Comparison of volume per atom and formation energy across crystals that contain oxygen

Calculations with optB88-vdW in SIESTA 5.4.2 were carried out for 15 crystals that contain oxygen, and the resulting volume per atom and formation energy are tabulated below.

```
crystal                    volume per atom (Å³)  formation energy (eV/atom)
CuAg3O2 (R-3m)                             17.2                     -0.2863
PbSeO3 (P2_1/m)                            16.5                     -1.0116
OsTcO6 (P4/mmm)                            13.4                     -1.4440
Cr3Fe2O8 (R3m)                             10.7                     -1.9429
BaZnSO (Cmcm)                              20.0                     -2.1292
HfGeO4 (P2/c)                              12.6                     -2.6589
TaNbO5 (I4mm)                              19.2                     -2.8318
ZrSiO4 (P-3m1)                             23.1                     -2.9064
ZrSiO4 (F-43m)                             23.9                     -3.0675
MgO (rock salt)                             9.7                     -3.1016
CsLaTa2O6 (Fm-3m)                          13.7                     -3.1266
LuScCl2O2 (P4mm)                           16.1                     -3.3297
Ba2TiTaO6 (P4/mmm)                         13.5                     -3.4993
SrZrO3 (cubic perovskite)                  14.5                     -3.6997
ZrHf3O8 (C2/m)                             12.8                     -3.8457
```

No clear relation between the formation energy and the volume per atom can be seen in this table. Of the crystals listed, ZrSiO4 (F-43m) has the largest volume per atom (23.9 Å³), while MgO has the smallest volume per atom (9.7 Å³).

Whether all of these crystals can actually be made is not shown by calculations of this kind, and some exist only on paper.